Ionisation energy, band gap and electron affinity for a set of films with (11-20) faces

For 9 films with (11-20) faces I computed the ionisation energy, band gap and electron affinity with LDA in CP2K 2026.2, and the results are collected in the table below. The crystal structures were relaxed beforehand with HSE06.

```
crystal             crystal structure    film  ionisation energy (eV)  band gap (eV)  electron affinity (eV)
SnPb3O6(11-20)                    R-3   5.9 Å                     5.5           1.42                    4.10
Al2Ga3SbP4(11-20)                 R3m   7.9 Å                     5.3           0.95                    4.33
ZrZnN2(11-20)                    P3m1   4.9 Å                     4.5           1.65                    2.88
InBiO3(11-20)                     R3c  11.7 Å                     6.5           2.35                    4.11
MgTe(11-20)                 NiAs type  12.5 Å                     6.1           1.28                    4.77
Zn2Cd3Te3S2(11-20)                R3m   4.3 Å                     5.8           2.24                    3.58
Zn3HgS4(11-20)                   P3m1   7.7 Å                     6.1           1.81                    4.30
Y2ZnNiO6(11-20)                   R-3  10.9 Å                     6.5           0.49                    5.99
Ga4InP5(11-20)                    R3m   3.9 Å                     5.8           1.82                    3.93
```

As a rough rule in this table, the band gap is smaller for crystals whose electron affinity is larger, although not every pair follows it. One pair that goes against the trend is InBiO3(11-20) and ZrZnN2(11-20). The electron affinity is 4.11 eV for InBiO3(11-20) and 2.88 eV for ZrZnN2(11-20), while the band gap is 2.35 eV and 1.65 eV, so the band gap of InBiO3(11-20) is larger despite its larger electron affinity.